We calculated the band gaps of 12 crystals that contain oxygen. The method was G0W0@PBE, and the program was VASP. We did not relax the structures again. They had been relaxed with PBE before. Note one point about the mean atomic mass. It is taken from the formula, not calculated. Not every crystal here may be possible to make. Calculations of this kind cannot tell, and some are known only on paper.

```
crystal    structure  band gap (eV)  mean atomic mass (u)
CsNbO3          Amm2          5.827                    55
CsClO4         F-43m          8.535                    39
Hf3SiO8         C2/m          4.326                    58
Ba2TaAlO6      Fm-3m          5.138                    58
Sr2AlSbO6      Fm-3m          3.849                    42
Li2MoSnO6         R3          3.367                    32
Rb2Sn2O3        R-3m          1.958                    65
AlInO3           R3m          3.667                    38
Cu2O           Pn-3m          1.295                    48
Ba2SrO3        P-3m1          3.795                    68
Ba2MgWO6       Fm-3m          4.352                    58
SiPb2O4       I4/mmm          1.823                    72
```

CsClO4 has the largest band gap in the table, 8.535 eV. Cu2O has the smallest, 1.295 eV. No clear pattern connects the band gap with the mean atomic mass in this table. The band gap is almost equal for Sr2AlSbO6 (3.849 eV) and Ba2SrO3 (3.795 eV). The mean atomic mass is not: 42 u for Sr2AlSbO6, 68 u for Ba2SrO3.